### Films that contain platinum, calculated work function and density of states near the Fermi level

For 9 films that contain platinum, the work function and density of states near the Fermi level were calculated at the PW91 level in VASP 6.6.1. The results are tabulated below. The geometries used were taken from prior relaxations with PBEsol.

\begin{tabular}{lrrrr}
\hline
crystal & crystal structure & film & work function (eV) & DOS within 0.2 eV of the Fermi level (states/eV per atom) \\
\hline
NiPtSiGe(100) & Pmn2\_1 & 5.3 Å & 4.61 & 0.46 \\
Ni2PtSi3(001) & – & 8 Å, Pt at the surface & 4.74 & 0.37 \\
CoPtSi2(010) & Pmc2\_1 & 17.7 Å & 4.76 & 0.29 \\
PdPtSiGe(100) & Pmn2\_1 & 3.6 Å & 4.82 & 0.56 \\
Pt2SiGe(100) & Pmn2\_1 & 7.3 Å & 4.85 & 0.41 \\
Fe3Pt(111) & Cu3Au type & 10.6 Å & 4.96 & 1.29 \\
NiPtSi(100) & I-4m2 & 9.7 Å & 5.08 & 0.43 \\
ZnPt3(111) & Cu3Au type & 4.5 Å & 5.32 & 1.06 \\
AuPt3(001) & C2/c & 4.6 Å & 5.71 & 1.42 \\
\hline
\end{tabular}

The largest work function in the table belonged to AuPt3(001), at 5.71 eV, and the smallest to NiPtSiGe(100), at 4.61 eV. Crystals with a higher density of states near the Fermi level generally had a larger work function as well. Against the tendency, NiPtSiGe(100) shows a higher density of states near the Fermi level than CoPtSi2(010) (0.46 states/eV per atom vs. 0.29 states/eV per atom), while its work function is smaller (4.61 eV vs. 4.76 eV). The mean work function was 4.81 eV among the 6 crystals that contain silicon and 5.33 eV among the rest.